**Minimum direct gaps across a set of crystals that contain germanium**

Calculations with r2SCAN in GPAW 26.7.0 provide the minimum direct gaps of the 13 crystals that contain germanium gathered in the table below. All structures had first been relaxed with PBEsol, and the present calculations were carried out on these relaxed structures. The column of mean atomic masses is derived from the formulae and does not depend on the calculations.

```
crystal	minimum direct gap (eV)	mean atomic mass (u)
GePbSeS (R3m)	0.298	97.7
Si5Ge6Sn (Pmm2)	0.459	57.9
Si5Ge (I-4m2)	0.775	35.5
SiGe (P-6m2)	0.829	50.4
Hf5GeN8 (F-43m)	1.191	76.9
Si2Ge (P3m1)	1.556	42.9
TaAlGe2O6 (P4/mmm)	1.596	44.9
TiGeO4 (P-4m2)	2.610	30.7
CsRbGe2Br6 (Pm)	3.503	84.3
GeO2 (I4_1/amd)	3.550	34.9
KGaGeO4 (P6_3)	3.991	35.1
KLi3GeO4 (P-1)	4.335	21.8
Si2GeO6 (C222)	5.409	25.0
```

The largest minimum direct gap in the table belongs to Si2GeO6 and the smallest to GePbSeS, the two values being 5.409 eV and 0.298 eV. A tendency can be seen between the two properties, in that a larger minimum direct gap usually comes with a lower mean atomic mass.

Compare CsRbGe2Br6 and Si5Ge. Although the minimum direct gap of CsRbGe2Br6 is larger (3.503 eV against 0.775 eV), its mean atomic mass (84.3 u) is higher than the 35.5 u of Si5Ge. The 6 crystals that contain oxygen have a mean minimum direct gap of 3.582 eV, whereas the others average 1.230 eV. CsRbGe2Br6, with a minimum direct gap of 3.503 eV, and GeO2, with 3.550 eV, are hardly to be told apart by this measure, but their mean atomic masses, 84.3 u and 34.9 u, are clearly different.